Each row gives formation energy, volume per atom and maximum atomic spin moment for one of 8 crystals of space group C2. The values come from PBE calculations in VASP.

| crystal | formation energy (eV/atom) | volume per atom (Å³) | max. spin moment of an atom (μB) |
|---|---|---|---|
| VCo3NiMo | -0.05 | 11.78 | 0.8 |
| Ca2InCo2 | -0.03 | 21.34 | 0.9 |
| Nb2CrP | -0.44 | 15.10 | 1.0 |
| Li4VSbO6 | -2.00 | 9.64 | 1.7 |
| Ca2Fe2Ge | 0.02 | 20.62 | 2.0 |
| Fe6BP | -0.28 | 10.46 | 2.3 |
| Fe2CoNi3 | -0.03 | 11.18 | 2.7 |
| MgMn2Cu13Sn11 | 0.00 | 18.03 | 2.8 |

The volume per atom ranges from 9.64 Å³ for Li4VSbO6 to 21.34 Å³ for Ca2InCo2. A larger volume per atom tends to go with a higher formation energy. This is a tendency, not a strict rule. The tendency does not hold for Nb2CrP and Fe2CoNi3. Here Nb2CrP has the larger volume per atom, 15.10 Å³ against 11.18 Å³, but a lower formation energy, -0.44 eV/atom against -0.03 eV/atom.

Volumes from PBE are usually slightly larger than measured. The densities are therefore slightly too low.